Crystals of space group Fm-3m that contain oxygen: net spin moment per atom and degree of spin polarisation near the Fermi level

For 9 crystals of space group Fm-3m that contain oxygen I ran r2SCAN calculations in the unnamed code to get the net spin moment per atom and degree of spin polarisation near the Fermi level. The values are in the table. All geometries come from an earlier relaxation with PBEsol. The mean atomic mass is fixed by the formula, so it is not part of the calculated results.

<table>
<tr><th>crystal</th><th>net moment per atom (μB)</th><th>mean atomic mass (u)</th><th>degree of spin polarisation (%)</th></tr>
<tr><td>Pr2TiNiO6</td><td>0.60</td><td>48</td><td>100.0</td></tr>
<tr><td>Pr2TiZnO6</td><td>0.40</td><td>49</td><td>100.0</td></tr>
<tr><td>La2TiCoO6</td><td>0.30</td><td>48</td><td>100.0</td></tr>
<tr><td>Pr2TiCoO6</td><td>0.50</td><td>48</td><td>100.0</td></tr>
<tr><td>Pr2TiCdO6</td><td>0.40</td><td>54</td><td>97.5</td></tr>
<tr><td>Lu2TiCoO6</td><td>0.10</td><td>55</td><td>88.5</td></tr>
<tr><td>Y2TiCoO6</td><td>0.09</td><td>38</td><td>84.6</td></tr>
<tr><td>Pr2TiMnO6</td><td>0.65</td><td>48</td><td>76.6</td></tr>
<tr><td>Gd2TiCoO6</td><td>1.47</td><td>52</td><td>13.4</td></tr>
</table>

There is no clear trend linking the degree of spin polarisation near the Fermi level to the net spin moment per atom across these rows. The net spin moment per atom runs from 0.09 μB for Y2TiCoO6 up to 1.47 μB for Gd2TiCoO6.